## Calculated band gaps of crystals that contain hafnium

Using mBJ in VASP 6.6.1, we calculated the band gaps of 13 crystals that contain hafnium, and the results are collected in the table below. Each structure had first been relaxed with PBE, a separate method from that used for the calculations themselves. The mean atomic mass needs no calculation of this kind, as it follows from the formula alone.

\begin{tabular}{lrr}
\hline
crystal & mean atomic mass (u) & band gap (eV) \\
\hline
HfTi2Si3C6 (Cm) & 35.9 & 1.681 \\
ZrHfTi2O8 (P2) & 41.1 & 3.781 \\
Zr2HfTiO8 (Cmmm) & 44.7 & 3.458 \\
Hf2TiSi3C6 (Cm) & 46.8 & 1.749 \\
HfTiS4 (P-4m2) & 59.1 & 0.871 \\
Sr3Hf2O7 (I4/mmm) & 61.0 & 5.092 \\
NaLaHf2O6 (I-42m) & 61.5 & 4.086 \\
SrHfO3 (cubic perovskite) & 62.8 & 5.173 \\
ZrHf3O8 (I-42m) & 62.9 & 5.623 \\
Hf3SnO8 (Pmm2) & 65.2 & 4.083 \\
HfO2 (P3\_121) & 70.2 & 6.901 \\
HfO2 (P4\_2/nmc) & 70.2 & 6.321 \\
SrHf2PbO6 (P4/mmm) & 74.8 & 4.292 \\
\hline
\end{tabular}

For band gap, HfO2 (P3_121) sits at the upper end of the table with 6.901 eV and HfTiS4 at the lower end with 0.871 eV. As a loose trend, the band gap is larger in those crystals whose mean atomic mass is higher.

The comparison of HfTiS4 with ZrHfTi2O8 goes against the trend. With 59.1 u to 41.1 u, HfTiS4 has the higher mean atomic mass, but with 0.871 eV to 3.781 eV, its band gap is the smaller of the two. The 10 crystals that contain oxygen have a mean band gap of 4.881 eV, against 1.434 eV for the rest.